### Calculated electron affinity, minimum direct gap and surface energy of films with (11-20) faces that contain selenium

The following values of electron affinity, minimum direct gap and surface energy were obtained from PBE calculations in SIESTA 5.4.2 for 12 films with (11-20) faces that contain selenium.

<table>
<tr><th>crystal</th><th>crystal structure</th><th>film</th><th>electron affinity (eV)</th><th>minimum direct gap (eV)</th><th>surface energy (J/m²)</th></tr>
<tr><td>GaInSe3(11-20)</td><td>R3c</td><td>13.6 Å</td><td>5.23</td><td>0.55</td><td>−0.1</td></tr>
<tr><td>Cd2SeS(11-20)</td><td>R-3m</td><td>7.9 Å</td><td>4.74</td><td>0.31</td><td>0.5</td></tr>
<tr><td>ZnHg4Se5(11-20)</td><td>R3m</td><td>8.7 Å</td><td>4.52</td><td>0.99</td><td>0.2</td></tr>
<tr><td>Hg2TeSe(11-20)</td><td>P3m1</td><td>9.1 Å</td><td>4.17</td><td>1.08</td><td>0.2</td></tr>
<tr><td>Hg5Te2Se2S(11-20)</td><td>R3m</td><td>6.8 Å</td><td>4.03</td><td>1.10</td><td>0.2</td></tr>
<tr><td>ZnHg2SeS2(11-20)</td><td>P3m1</td><td>6.2 Å</td><td>3.96</td><td>1.51</td><td>0.3</td></tr>
<tr><td>GaCuSeS(11-20)</td><td>P3m1</td><td>3.9 Å</td><td>3.44</td><td>1.84</td><td>0.2</td></tr>
<tr><td>SnPbSeS(11-20)</td><td>R3m</td><td>4.3 Å</td><td>3.19</td><td>1.59</td><td>0.2</td></tr>
<tr><td>Y2Se2S(11-20)</td><td>P-6m2</td><td>6.6 Å</td><td>3.18</td><td>0.23</td><td>0.7</td></tr>
<tr><td>Zn2SeS(11-20)</td><td>P3m1</td><td>3.9 Å</td><td>3.08</td><td>3.22</td><td>0.3</td></tr>
<tr><td>NaSbSeS(11-20)</td><td>R3m</td><td>4.1 Å</td><td>2.75</td><td>2.03</td><td>0.2</td></tr>
<tr><td>BeSe(11-20)</td><td>wurtzite</td><td>3.7 Å</td><td>2.69</td><td>3.94</td><td>0.5</td></tr>
</table>

The minimum direct gap is largest for BeSe(11-20), at 3.94 eV, and smallest for Y2Se2S(11-20), at 0.23 eV. Crystals with a larger electron affinity tend to have a smaller minimum direct gap. One exception concerns Hg2TeSe(11-20) and Y2Se2S(11-20). The electron affinity is larger for Hg2TeSe(11-20) (4.17 eV) than for Y2Se2S(11-20) (3.18 eV), while the minimum direct gap of Hg2TeSe(11-20), at 1.08 eV, is larger than that of Y2Se2S(11-20), at 0.23 eV.